**Computed values for crystals that contain magnesium: Debye temperature and shear modulus**

The following data cover 7 crystals that contain magnesium. Their Debye temperature and shear modulus were calculated with PBEsol, using SIESTA 5.4.2.

```
crystal,elastic Debye temperature (K),shear modulus (GPa)
Mg3Hg2Te5 (I-4m2),148.0,11.03
Mg3Hg2Se5 (I-4m2),178.5,13.43
MgCd3Se2S2 (Cmm2),208.4,15.69
MgAuSn (half-Heusler),227.3,31.02
CaMg2Sb2 (P-3m1),290.7,28.21
Li4Mg3Bi (Im-3m),315.4,21.75
MgZnSe2 (P4/mmm),357.3,44.46
```

The values of Debye temperature span the interval between Mg3Hg2Te5, with 148.0 K, and MgZnSe2, with 357.3 K. On the whole, a higher shear modulus goes with a higher Debye temperature. Compare MgAuSn with Li4Mg3Bi: the shear modulus is 31.02 GPa for MgAuSn and 21.75 GPa for Li4Mg3Bi, so higher for MgAuSn, whereas the Debye temperature of MgAuSn, 227.3 K, is lower than that of Li4Mg3Bi, 315.4 K.